### Computed work function and density of states near the Fermi level for films with (110) faces

The table lists the work function and density of states near the Fermi level of 9 films with (110) faces. All values were calculated with WC in Quantum ESPRESSO. All structures were first relaxed with r2SCAN.

```
crystal       crystal structure    film  work function (eV)  DOS within 0.2 eV of the Fermi level (states/eV per atom)
CdAg(110)             CsCl type  11.7 Å               4.528                                                        0.4
Li2InNi(110)              F-43m  10.8 Å               3.839                                                        0.5
TiVCN(110)               P4/mmm  10.4 Å               3.791                                                        0.6
MgNbPt2(110)             P4/mmm  10.1 Å               4.452                                                        0.6
RuO2(110)                rutile  15.8 Å               5.353                                                        0.6
TiAlNi2(110)            Heusler   8.2 Å               4.287                                                        0.7
TiAu4(110)                 I4/m   9.1 Å               5.025                                                        0.8
SrCd(110)             CsCl type  16.9 Å               2.869                                                        0.9
TaVRu2(110)              P4/mmm  10.3 Å               4.720                                                        1.1
```

TaVRu2(110) has the highest density of states near the Fermi level, at 1.1 states/eV per atom, and CdAg(110) the lowest, at 0.4 states/eV per atom. No clear relation between the work function and the density of states near the Fermi level is apparent in these data.